Volume per atom and band gap of crystals that contain scandium

We calculated the volume per atom and band gap of 15 crystals that contain scandium with PBEsol, using Quantum ESPRESSO 7.5, and collected the results in the table. The mean atomic mass is not a calculated result. It follows directly from the formula. With PBEsol, calculated band gaps tend to come out smaller than measured ones.

| crystal | structure | volume per atom (Å³) | band gap (eV) | mean atomic mass (u) |
|---|---|---|---|---|
| Sc3Ga3WO12 | R3 | 10.758 | 3.303 | 37.89 |
| ScGaN2 | Pmn2_1 | 12.614 | 2.797 | 35.67 |
| ScAl2Ga3N6 | P3m1 | 11.534 | 2.614 | 32.68 |
| ScAlGaInN4 | Imma | 10.344 | 1.946 | 39.06 |
| LaScS3 | P3m1 | 22.302 | 1.796 | 56.01 |
| ScGaIn4N6 | Cm | 14.439 | 0.927 | 54.83 |
| ScRhTe | half-Heusler | 20.254 | 0.527 | 91.82 |
| RbScH4 | I-4m2 | 15.664 | 0.493 | 22.41 |
| Y6ScInN8 | P2/m | 13.686 | 0.407 | 50.33 |
| ScTiN2 | P3m1 | 10.103 | 0.000 | 30.21 |
| Sc3PbSe4 | Pm-3m | 21.930 | 0.000 | 82.24 |
| CaSc2GeO6 | Fm-3m | 13.070 | 0.000 | 29.86 |
| YSc6N7 | R-3m | 11.572 | 0.000 | 32.62 |
| YSc5N6 | Pmmm | 11.679 | 0.000 | 33.14 |
| LaSc3 | Cu3Au type | 26.242 | 0.000 | 68.44 |

- Knowing the volume per atom of a crystal here tells you little about its band gap.
- Take the 5 crystals that contain gallium. Their mean band gap is 2.317 eV, against 0.322 eV for the others.
- With 11.534 Å³ and 11.572 Å³, ScAl2Ga3N6 and YSc6N7 are close in volume per atom, yet their band gap is quite different, 2.614 eV and 0.000 eV.